All values in this table were calculated with PBE, using CP2K. It covers the lattice parameter a, lattice parameter b and formation energy of 9 crystals of space group Immm that contain bismuth.

```
crystal    a (Å)  b (Å)  formation energy (eV/atom)
AgAuBi2     3.68  4.397                      0.0824
CuAgBi2     3.43  4.297                      0.1704
SnBi2S3     4.62  5.896                     -0.2037
InAgBi2     3.57  4.663                      0.1016
Li9Bi2Sb    4.75  6.711                     -0.5606
Li9BiSb2    4.71  6.648                     -0.5915
SnBi2Se3    4.69  6.147                     -0.2474
SnBi2SeS2   4.60  6.019                     -0.2098
BiSbSe3     4.17  6.061                     -0.0670
```

The upper end of the lattice parameter a range was 4.75 Å, for Li9Bi2Sb. The lower end was 3.43 Å, for CuAgBi2. As a rule, where the lattice parameter a was larger, the formation energy was lower. The trend did not hold for SnBi2S3 compared with SnBi2SeS2. Although SnBi2S3 had the larger lattice parameter a (4.62 Å versus 4.60 Å), its formation energy (-0.2037 eV/atom) was higher than that of SnBi2SeS2 (-0.2098 eV/atom). A pair with almost equal lattice parameter a but distinct formation energy was Li9BiSb2 and SnBi2Se3: 4.71 Å and 4.69 Å, against -0.5915 eV/atom and -0.2474 eV/atom. The mean lattice parameter a was 3.56 Å among the 3 crystals that contain silver and 4.59 Å among the rest.